Calculated shear modulus, formation energy, mean nearest-neighbour distance and bulk modulus for crystals that contain arsenic

The shear modulus, formation energy, mean nearest-neighbour distance and bulk modulus shown for the following 12 crystals that contain arsenic were obtained by calculation, with PET-MAD-S 1.6 as the method and UPET 0.3.1 as the code.

| crystal | structure | shear modulus (GPa) | formation energy (eV/atom) | mean nearest-neighbour distance (Å) | bulk modulus (GPa) |
|---|---|---|---|---|---|
| Be2SiSnSb2As2 | P1 | 41 | −0.1032 | 2.37 | 62 |
| AlIn5As2N4 | Cm | 40 | −0.1936 | 2.16 | 101 |
| TaWMo2As4 | Pmm2 | 114 | −0.2414 | 2.56 | 179 |
| Ga2In2As3N | Pm | 34 | −0.2610 | 2.30 | 71 |
| GaIn4Sb2As3 | R3m | 24 | −0.2767 | 2.65 | 50 |
| GaIn5Sb3As3 | Pm | 24 | −0.2777 | 2.65 | 50 |
| Ga4In6Sb3AsP6 | Pm | 30 | −0.3010 | 2.52 | 59 |
| Nb6AlAs | Pm-3 | 64 | −0.3561 | 2.66 | 136 |
| Al3Ga2Sb2As3 | R3m | 35 | −0.3995 | 2.51 | 59 |
| TaNbMo2As4 | Pm | 71 | −0.4599 | 2.55 | 140 |
| Al3GaSbAs2P | Amm2 | 37 | −0.4866 | 2.45 | 65 |
| Cs3Bi2AsF18 | P-3 | 7 | −2.5138 | 2.07 | 14 |

As a rule, the shear modulus is higher where the bulk modulus is higher, though the trend is not strict. The trend does not hold for Ga2In2As3N and Be2SiSnSb2As2. Although Ga2In2As3N has a higher bulk modulus (71 GPa versus 62 GPa), its shear modulus is lower, at 34 GPa compared with 41 GPa. The highest bulk modulus in the table belongs to TaWMo2As4, at 179 GPa, and the lowest to Cs3Bi2AsF18, at 14 GPa.